## Volume per atom and formation energy of crystals that contain ruthenium

Calculations with vdW-DF-C09 in SIESTA 5.4.2 gave the volume per atom and formation energy of the 10 crystals that contain ruthenium listed here.

| crystal | structure | volume per atom (Å³) | formation energy (eV/atom) |
|---|---|---|---|
| Ti5Ru3 | P4/mmm | 14.7 | −0.617 |
| Ir3Ru | Imm2 | 14.0 | 0.012 |
| Ni2PdRu2Si10 | R3m | 14.7 | −0.311 |
| Ru4Si3Ge | R3 | 13.4 | −0.522 |
| SrRuO3 | cubic perovskite | 12.1 | −2.126 |
| ScRuGe | P-62m | 16.0 | −0.816 |
| IrRu3 | Imm2 | 13.6 | −0.047 |
| Al3RhRu2 | P4/mmm | 13.4 | −0.771 |
| Pt2RuTe6 | C2/m | 24.8 | −0.172 |
| Sr2RuS2O2 | Imm2 | 18.0 | −1.841 |

Of all entries, the volume per atom of Pt2RuTe6 was largest (24.8 Å³), and that of SrRuO3 was smallest (12.1 Å³). Comparing formation energy with volume per atom for these crystals gave no clear tendency in either direction.